**Calculated volume per atom, density and formation energy of crystals of space group P-6m2 that contain tin**

The table below listed the volume per atom, density and formation energy of 8 crystals of space group P-6m2 that contain tin, all calculated with PBEsol in Quantum ESPRESSO 7.5.

```
crystal      volume per atom (Å³)  density (g/cm³)  formation energy (eV/atom)
ZnIn2SnO6                    12.7            6.690                      -1.477
V4Ge3SnH4                    10.8            6.990                      -0.202
Ti12GaIn2Sn                  17.0            6.049                      -0.257
V4GeSn3H4                    11.8            7.454                      -0.098
Ni2CuSn                      14.8            8.390                       0.142
Sn2SbBr                      30.7            5.947                      -0.288
Ti4GaSn                      16.7            6.301                      -0.408
Ru2SiSn                      17.3            8.352                       0.004
```

On the whole, the density was higher where the formation energy was higher. One exception was Ti12GaIn2Sn. Its formation energy of -0.257 eV/atom was higher than the -1.477 eV/atom of ZnIn2SnO6, but its density of 6.049 g/cm³ was lower than the 6.690 g/cm³ of ZnIn2SnO6. In this set, the formation energy ranged from -1.477 eV/atom for ZnIn2SnO6 to 0.142 eV/atom for Ni2CuSn.